# Crystals that contain molybdenum: volume per atom, density and effective electron mass

I ran PBEsol calculations in VASP 6.6.1 on 6 crystals that contain molybdenum, and the table below collects their volume per atom, density and effective electron mass. I took the mean atomic mass from the formula, not from the calculations.

<table>
<tr><th>crystal</th><th>structure</th><th>volume per atom (Å³)</th><th>density (g/cm³)</th><th>mean atomic mass (u)</th><th>electron mass (mₑ)</th></tr>
<tr><td>HfFe2MoSb2</td><td>R3m</td><td>17.2</td><td>10.16</td><td>104.9</td><td>0.408</td></tr>
<tr><td>In6MoO12</td><td>R-3</td><td>12.3</td><td>6.93</td><td>51.4</td><td>0.259</td></tr>
<tr><td>Ba2SrTiMoO8</td><td>R3m</td><td>16.0</td><td>5.05</td><td>48.8</td><td>3.083</td></tr>
<tr><td>Ca2ZnMoO6</td><td>I4/m</td><td>11.6</td><td>4.85</td><td>33.7</td><td>2.020</td></tr>
<tr><td>LiGaMo2O8</td><td>P-1</td><td>12.8</td><td>4.29</td><td>33.0</td><td>3.651</td></tr>
<tr><td>CsMo2BiO8</td><td>P-3m1</td><td>21.8</td><td>4.20</td><td>55.1</td><td>1.423</td></tr>
</table>

On the whole, the mean atomic mass follows the volume per atom: a larger volume per atom mostly comes with a higher mean atomic mass. Compare Ba2SrTiMoO8 with In6MoO12: Ba2SrTiMoO8 has the larger volume per atom (16.0 Å³ versus 12.3 Å³), but a mean atomic mass (48.8 u) that is lower than that of In6MoO12 (51.4 u). I find the largest volume per atom for CsMo2BiO8 (21.8 Å³) and the smallest for Ca2ZnMoO6 (11.6 Å³).